## Table of mean nearest-neighbour distance and density for crystals that contain boron

Below are PBE+SOC values of mean nearest-neighbour distance and density for 11 crystals that contain boron, all calculated with VASP.

```
crystal	structure	mean nearest-neighbour distance (Å)	density (g/cm³)
HfB	rock salt	2.416	11.1
B2BiAs	P-4m2	2.195	7.3
B2SbAs	P-4m2	2.160	5.6
LuB2	P6/mmm	2.123	9.7
ZrB2	P6/mmm	2.070	6.1
HfB2	P6/mmm	2.049	11.1
TiB2	P6/mmm	1.961	4.5
InBPN	P3m1	1.828	5.0
B2AsN	P-4m2	1.788	4.7
GaBPN	P3m1	1.786	4.3
AlBPN	P3m1	1.777	3.0
```

Across the table, a larger mean nearest-neighbour distance and a higher density generally occur together. Compared with HfB2, B2SbAs has a larger mean nearest-neighbour distance (2.160 Å versus 2.049 Å) and yet a lower density (5.6 g/cm³ versus 11.1 g/cm³).